The table lists 7 films with (001) faces with their ionisation energy, surface energy and mean nearest-neighbour distance, calculated with HSE06 in VASP 6.6.1.

```
crystal         crystal structure    film  ionisation energy (eV)  surface energy (J/m²)  mean nearest-neighbour distance (Å)
TlCl(001)               rock salt  15.8 Å                   5.942                  0.067                               3.1237
AgPbAsS3(001)              P2_1/c   3.6 Å                   5.663                  0.151                               2.3890
RhSbS(001)                  P2_13   9.0 Å                   5.195                  1.078                               2.3851
Ta2ZnO6(001)             P4_2/mnm   9.2 Å                   8.925                  1.804                               1.8661
Ta2O5(001)                   C2/c   8.0 Å                   9.491                  1.578                               1.8371
LiInSi2O6(001)               C2/c  10.1 Å                   7.173                  1.310                               1.6795
SiN2(001)                    Pa-3   8.9 Å                   6.656                  2.476                               1.5856
```

Among these crystals, SiN2(001) has the smallest mean nearest-neighbour distance, 1.5856 Å, while that of TlCl(001) is largest, 3.1237 Å. Comparing any two crystals, the one with the higher surface energy usually has the smaller mean nearest-neighbour distance. For Ta2ZnO6(001) and LiInSi2O6(001), the surface energy is 1.804 J/m² and 1.310 J/m², and the mean nearest-neighbour distance is 1.8661 Å and 1.6795 Å. Here the crystal with the higher surface energy has the larger mean nearest-neighbour distance, against the tendency.